Calculated work function, maximum atomic spin moment and density of states near the Fermi level of films that contain iron

For 6 films that contain iron, the work function, maximum atomic spin moment and density of states near the Fermi level were calculated with HSE06 using the unnamed code and are given below. Before the calculations, each crystal structure was relaxed with r2SCAN.

| crystal | crystal structure | film | work function (eV) | max. spin moment of an atom (μB) | DOS within 0.2 eV of the Fermi level (states/eV per atom) |
|---|---|---|---|---|---|
| FeSn(10-11) | P6/mmm | 11.5 Å | 4.3 | 3.11 | 0.35 |
| Al3Fe4(101) | I4/mmm | 8.7 Å | 3.8 | 3.14 | 0.29 |
| GaFe3(311) | Cu3Au type | 6.5 Å | 4.2 | 3.22 | 0.31 |
| Fe3Pt(311) | Cu3Au type | 4.4 Å | 4.4 | 3.35 | 0.31 |
| Fe2Co3Ge(10-10) | P-3m1 | 10.3 Å | 4.3 | 3.42 | 0.16 |
| Sr2FeCuSO3(100) | P4/nmm | 3.8 Å | 3.0 | 3.86 | 0.17 |

Crystals with a larger maximum atomic spin moment tend to have a lower density of states near the Fermi level. Fe3Pt(311) departs from this trend: its maximum atomic spin moment of 3.35 μB exceeds the 3.14 μB of Al3Fe4(101), yet its density of states near the Fermi level of 0.31 states/eV per atom is higher than the 0.29 states/eV per atom of Al3Fe4(101). The largest maximum atomic spin moment belongs to Sr2FeCuSO3(100) (3.86 μB), the smallest to FeSn(10-11) (3.11 μB).